VASP 6.6.1 was used to calculate elastic constant C44, lattice parameter a and Fermi velocity at the LDA level for 12 crystals with the rock-salt structure, and the table reports the values obtained.

| crystal | C44 (GPa) | a (Å) | mean Fermi velocity (×10⁵ m/s) |
|---|---|---|---|
| LaTe | 7.88 | 6.3511 | 6.54 |
| CeTe | 8.48 | 6.1913 | 1.03 |
| GeSn | 8.75 | 5.6580 | 13.49 |
| LaSe | 16.37 | 5.9815 | 6.91 |
| ScBi | 21.70 | 5.8808 | 6.46 |
| LaS | 22.98 | 5.7706 | 7.35 |
| ScSb | 24.05 | 5.7530 | 6.95 |
| ScSe | 26.32 | 5.3501 | 6.80 |
| ZrS | 31.98 | 5.1421 | 8.36 |
| VB | 109.76 | 4.2139 | 4.43 |
| ZrC | 159.00 | 4.6481 | 5.61 |
| TiC | 175.72 | 4.2654 | 5.47 |

Of all entries, TiC has the highest elastic constant C44, 175.72 GPa, and LaTe the lowest, 7.88 GPa. Lattice parameter a and elastic constant C44 tend to move in opposite directions in this table. Compare ScBi (lattice parameter a 5.8808 Å, elastic constant C44 21.70 GPa) with GeSn (lattice parameter a 5.6580 Å, elastic constant C44 8.75 GPa). Here the crystal with the larger lattice parameter a has the higher elastic constant C44. In the series LaS 22.98 GPa, LaSe 16.37 GPa, LaTe 7.88 GPa, one element is replaced by the next one down its group at each step, and the elastic constant C44 falls at every step.